**On the c-axis phonon-limited electron mobility at 300 K and formation energy of crystals of space group P3m1 that contain nitrogen**

For 7 crystals of space group P3m1 that contain nitrogen, the table gives the c-axis phonon-limited electron mobility at 300 K and formation energy. The values come from calculations with r2SCAN, carried out in VASP. The mobility also draws on other calculations: HSE06 bands from VASP, and GGA electron–phonon couplings from Quantum ESPRESSO.

\begin{tabular}{lrr}
\hline
crystal & c-axis phonon-limited electron mobility at 300 K (cm²/(V s)) & formation energy (eV/atom) \\
\hline
Y2AlInN4 & 296.00 & -1.18 \\
AlSiCN & 475.17 & -0.99 \\
HfZnN2 & 14.45 & -1.25 \\
GaSiCN & 1047.88 & -0.56 \\
AlB2N3 & 459.78 & -1.12 \\
ZrZnN2 & 1.75 & -1.17 \\
AlGaIn2N4 & 1182.38 & -0.55 \\
\hline
\end{tabular}

Among these crystals, AlGaIn2N4 reaches the highest formation energy. The crystal with the lowest formation energy is HfZnN2. As a rule, a higher formation energy goes with a higher c-axis phonon-limited electron mobility at 300 K, though the rule need not hold for every pair. Compare ZrZnN2 with Y2AlInN4. The formation energy is -1.17 eV/atom for ZrZnN2 and -1.18 eV/atom for Y2AlInN4. The c-axis phonon-limited electron mobility at 300 K, however, is 1.75 cm²/(V s) for ZrZnN2 and 296.00 cm²/(V s) for Y2AlInN4, so it is lower for ZrZnN2.